The values in the following table are density and effective hole mass for 14 crystals of space group R3m, all computed with PBE in GPAW. Some of these crystals exist only on paper, and calculations of this kind cannot show whether all of them can be made.

| crystal | density (g/cm³) | hole mass (mₑ) |
|---|---|---|
| BaPbSeS | 5.936 | 0.423 |
| MgSnO3 | 4.614 | 1.474 |
| Y2MgP2Br2 | 3.451 | 1.780 |
| RbAgIBr | 4.600 | 0.885 |
| Cs2Tl2Cl3F3 | 4.789 | 1.081 |
| Si4GeC5 | 3.737 | 0.579 |
| AlBP2 | 2.552 | 0.348 |
| MgCdS2 | 3.408 | 0.473 |
| AlInAs2 | 4.596 | 0.082 |
| Na2Li2TeSe | 2.896 | 0.627 |
| ScGaN2 | 4.425 | 0.832 |
| LiBS2 | 2.207 | 0.794 |
| LiGaS2 | 3.179 | 0.806 |
| ScGaO3 | 4.531 | 0.635 |

The density is highest for BaPbSeS, with 5.936 g/cm³, and lowest for LiBS2, with 2.207 g/cm³. In this table I see no clear relation between density and effective hole mass. Among the 3 crystals that contain lithium, the mean density is 2.761 g/cm³, compared with 4.240 g/cm³ for the remaining ones. A pair close in density but not in effective hole mass is RbAgIBr and AlInAs2: density 4.600 g/cm³ and 4.596 g/cm³, effective hole mass 0.885 mₑ and 0.082 mₑ.